**Table of surface energy and minimum direct gap for films with (110) faces**

This table covers 8 films with (110) faces. Their surface energy and minimum direct gap were obtained from calculations with PBEsol in VASP.

\begin{tabular}{lrrrr}
\hline
crystal & crystal structure & film & surface energy (J/m²) & minimum direct gap (eV) \\
\hline
NaI(110) & rock salt & 4.5 Å & 0.190 & 3.49 \\
LiH(110) & rock salt & 18.3 Å & 0.813 & 2.69 \\
Cs2TiBr2Cl4(110) & Imm2 & 12.0 Å & 0.067 & 1.81 \\
GaN(110) & zinc blende & 11.3 Å & 1.949 & 1.59 \\
SnO2(110) & I4\_1/amd & 4.3 Å & 1.529 & 1.40 \\
AgI(110) & rock salt & 12.7 Å & 0.284 & 0.75 \\
CdSnP2(110) & I-42d & 6.3 Å & 0.705 & 0.65 \\
Pb2SeS(110) & P2/m & 3.7 Å & 0.524 & 0.44 \\
\hline
\end{tabular}

No consistent trend connects the minimum direct gap with the surface energy in this table. The surface energy is highest for GaN(110), with 1.949 J/m², and lowest for Cs2TiBr2Cl4(110), with 0.067 J/m².